# Crystals of space group P3m1 that contain carbon: density and lattice parameter a

This brief covers 9 crystals of space group P3m1 that contain carbon. Their density and lattice parameter a were calculated with r2SCAN, run in the unnamed plane-wave code.

```
crystal   density (g/cm³)  a (Å)
HfWCN                14.4  2.987
TaNb2CN2             10.2  2.982
PtSiSnC               9.0  3.300
Nb4CN3                8.0  3.117
TiMoC                 6.9  3.004
GeC                   5.9  3.226
ZrSiC2                4.5  3.334
Si2C                  3.0  3.216
Si11C                 2.4  3.738
```

Si11C has the largest lattice parameter a (3.738 Å), while TaNb2CN2 has the smallest lattice parameter a (2.982 Å). Where the lattice parameter a is larger, the density is mostly lower. For PtSiSnC and TiMoC the order is different: PtSiSnC has the larger lattice parameter a (3.300 Å versus 3.004 Å), while its density (9.0 g/cm³) is higher than that of TiMoC (6.9 g/cm³). Compare HfWCN and TiMoC: close in lattice parameter a (2.987 Å, 3.004 Å), they are well apart in density (14.4 g/cm³, 6.9 g/cm³). Averaged over the 4 crystals that contain silicon, the lattice parameter a is 3.397 Å. The remaining crystals average 3.063 Å.

Some of these crystals exist only on paper, and calculations like these do not show which of them can be made.